Crystals that contain calcium and their band gaps

In this section I turn to 9 crystals that contain calcium. Their band gaps, as listed below, come from calculations with GLLB-SC that I carried out in GPAW 26.7.0. The crystal structures used here had previously been relaxed with PBEsol. I have included the mean atomic mass for reference. It is taken from the formula, not computed.

| crystal | structure | mean atomic mass (u) | band gap (eV) |
|---|---|---|---|
| CaPbS2 | R-3m | 77.8 | 3.10 |
| Ca3BiP | Pm-3m | 72.0 | 1.15 |
| Ba2CaWO6 | I4/m | 59.5 | 5.25 |
| CaPbF4 | P2_1/m | 53.9 | 7.83 |
| CaZr2PbO6 | P4/mmm | 52.6 | 5.64 |
| CsCaH3 | cubic perovskite | 35.2 | 6.45 |
| CaMoO4 | I4_1/a | 33.3 | 5.47 |
| Ca2ZnF6 | Immm | 28.8 | 9.30 |
| CaLiAlF6 | P312 | 20.9 | 13.78 |

On the whole, crystals with a higher mean atomic mass have a smaller band gap, although there are exceptions. I note an exception in CaPbF4 and CaMoO4. Although CaPbF4 has a higher mean atomic mass (53.9 u) than CaMoO4 (33.3 u), its band gap of 7.83 eV is larger than the 5.47 eV found for CaMoO4. The band gap ranges from 1.15 eV for Ca3BiP to 13.78 eV for CaLiAlF6.